In the table that follows, 12 crystals that contain silicon are listed together with their band gaps. These values were not measured but calculated, with PBEsol in ABINIT. The atomic positions and cells had been relaxed with PBE before the present calculations were made. The mean atomic mass listed in the table followed from the formula alone, not from the calculations.

\begin{tabular}{lrr}
\hline
crystal & band gap (eV) & mean atomic mass (u) \\
\hline
OsSi (P2\_13) & 0.5 & 109.16 \\
Li4SiGeTe6 (Cm) & 0.7 & 74.51 \\
SiGe7 (Amm2) & 0.0 & 67.06 \\
TiNbSi2 (P4/mmm) & 0.0 & 49.24 \\
K2BaSi4 (Ima2) & 1.1 & 46.84 \\
In2SiGeO7 (Cm) & 2.2 & 40.21 \\
Si4GeC5 (Cm) & 1.3 & 24.50 \\
MgSiO3 (R-3) & 5.6 & 20.08 \\
SiC (R3m) & 1.8 & 20.05 \\
SiO2 (P3\_221) & 5.6 & 20.03 \\
SiO2 (I-42d) & 5.7 & 20.03 \\
Li4SiCO6 (C2) & 3.6 & 13.65 \\
\hline
\end{tabular}

The mean atomic mass and the band gap largely ran against each other: a higher mean atomic mass usually came with a smaller band gap. One exception was Li4SiGeTe6: its mean atomic mass was higher than that of TiNbSi2 (74.51 u against 49.24 u), yet its band gap, 0.7 eV, was larger than the 0.0 eV of TiNbSi2. Although MgSiO3 and SiC hardly differed in mean atomic mass (20.08 u against 20.05 u), they differed clearly in band gap, which was 5.6 eV for MgSiO3 and 1.8 eV for SiC.